I used Quantum ESPRESSO with PBE to calculate the maximum shift of a host atom and density of states near the Fermi level of 19 point defects in crystals that contain niobium. The table collects the results.

| crystal | crystal structure | defect | max. shift of a host atom (Å) | DOS within 0.4 eV of the Fermi level (states/eV per atom) |
|---|---|---|---|---|
| Nb4CN3 | Cm | Nb vacancy (next to 1 C and 5 N), cell of 23 atoms | 0.187 | 0.362 |
| TaNb2WC2 | P3m1 | C vacancy (next to 3 Nb and 3 Ta), cell of 23 atoms | 0.036 | 0.531 |
| NbN | WC type | Nb vacancy, cell of 35 atoms | 0.162 | 0.215 |
| TiTa2Nb2C5 | Cm | C vacancy (site 1 of 5), cell of 29 atoms | 0.134 | 0.336 |
| TaNb4CN4 | P3m1 | N vacancy (site 4 of 4), cell of 39 atoms | 0.027 | 0.287 |
| NbAlRu2 | Heusler | Al vacancy, cell of 31 atoms | 0.037 | 0.367 |
| NbWCN | Pmm2 | W vacancy, cell of 31 atoms | 0.146 | 0.283 |
| Ti3NbSi4 | Pmmm | Ti-on-Si antisite (site 1 of 2), cell of 32 atoms | 0.168 | 0.689 |
| NbCr2 | cubic Laves | Nb-on-Cr antisite, cell of 24 atoms | 0.081 | 0.982 |
| Nb2N | P-31m | Nb vacancy, cell of 26 atoms | 0.127 | 0.440 |
| HfNbN2 | P-6m2 | Hf vacancy, cell of 35 atoms | 0.083 | 0.288 |
| NbSi2 | P6_222 | Nb vacancy, cell of 26 atoms | 0.155 | 0.333 |
| TaNbN2 | P31m | N vacancy (next to 3 Nb and 2 Ta), cell of 35 atoms | 0.077 | 0.212 |
| NbRu3 | Cu3Au type | O interstitial, cell of 33 atoms | 0.181 | 0.990 |
| NbMoCN | P3m1 | Nb-on-Mo antisite, cell of 36 atoms | 0.029 | 0.345 |
| Nb4AsP3 | Cm | Nb vacancy (site 2 of 4), cell of 23 atoms | 0.110 | 0.522 |
| TiNbRu2 | Heusler | Ti vacancy, cell of 31 atoms | 0.074 | 0.607 |
| ZrNbO4 | P-4m2 | O vacancy (next to 2 Nb), cell of 23 atoms | 0.453 | 0.345 |
| Ta2NbN3 | P-6 | Nb-on-Ta antisite (6-fold site), cell of 36 atoms | 0.010 | 0.123 |

There is no clear tendency linking the density of states near the Fermi level with the maximum shift of a host atom among these crystals.